**Calculated effective electron mass, formation energy and band gap for crystals that contain sulfur**

For 10 crystals that contain sulfur, we calculated the effective electron mass, formation energy and band gap with r2SCAN, using GPAW 26.7.0. The results are collected in the table that follows. Only the mean atomic mass does not come from the calculations, since it is determined by the formula.

```
crystal	structure	electron mass (mₑ)	mean atomic mass (u)	formation energy (eV/atom)	band gap (eV)
Ba2Na2CS	P-6m2	0.25	61	-0.27	0.548
ZrSnS4	Imma	0.26	56	-1.11	0.680
ScCdSbS	R3m	0.24	78	-0.78	0.777
CdS	P6_3mc	0.15	72	-0.82	1.560
TiS2	I-42d	1.21	37	-1.28	1.721
AlCuSeS	Cc	0.20	50	-0.87	1.892
Na3LiZn2S4	Imm2	0.26	33	-1.12	2.038
K6ZnS4	P6_3mc	0.41	39	-1.30	2.405
Li2GeS3	Cmc2_1	0.75	30	-1.05	2.807
Mg2GaAgS4	Pmn2_1	0.25	44	-1.16	2.823
```

Of all the crystals in the table, TiS2 has the largest effective electron mass, at 1.21 mₑ, and CdS has the smallest, at 0.15 mₑ. The effective electron mass and the mean atomic mass are broadly linked in an inverse way, in that crystals with a larger effective electron mass mostly show a lower mean atomic mass. The tendency does not hold everywhere. Compared with AlCuSeS, Ba2Na2CS has a larger effective electron mass (0.25 mₑ against 0.20 mₑ) but a higher mean atomic mass (61 u against 50 u).

It is worth keeping in mind that such calculations cannot tell whether every one of these crystals can be produced. Some of them are known only from theory.